### Minimum direct gaps of crystals that contain indium

For 10 crystals that contain indium, the minimum direct gaps were calculated with PBE0@PBE. The program used was GPAW 26.7.0. The table below shows the results. The structures used here are not relaxed with the same method. They were relaxed earlier with PBEsol. Only the mean atomic mass does not come from the calculations. It is computed from the formula.

```
crystal            minimum direct gap (eV)  mean atomic mass (u)
In2BP3 (I-4m2)                        1.79                    56
Ga3InP4 (P3m1)                        2.38                    56
Al3InO6 (C2/m)                        5.77                    29
In2SiGeO7 (Cm)                        5.03                    40
GaInP2 (Cm)                           2.43                    62
InTl2BiF6 (Fm-3m)                     2.58                    85
Al2InBN4 (P-42m)                      3.94                    29
Ga3InN4 (P3m1)                        2.47                    48
Al2InBN4 (Cm)                         3.66                    29
Al2InP3 (I-4m2)                       3.17                    44
```

In general, the minimum direct gap is smaller where the mean atomic mass is higher, although there are exceptions. Compare InTl2BiF6 and In2BP3. InTl2BiF6 has the higher mean atomic mass, 85 u against 56 u. Its minimum direct gap, however, is larger: 2.58 eV against 1.79 eV. Of all crystals in the table, Al3InO6 has the largest minimum direct gap and In2BP3 the smallest. The 4 crystals that contain phosphorus have a mean minimum direct gap of 2.44 eV. The mean for the other crystals is 3.91 eV.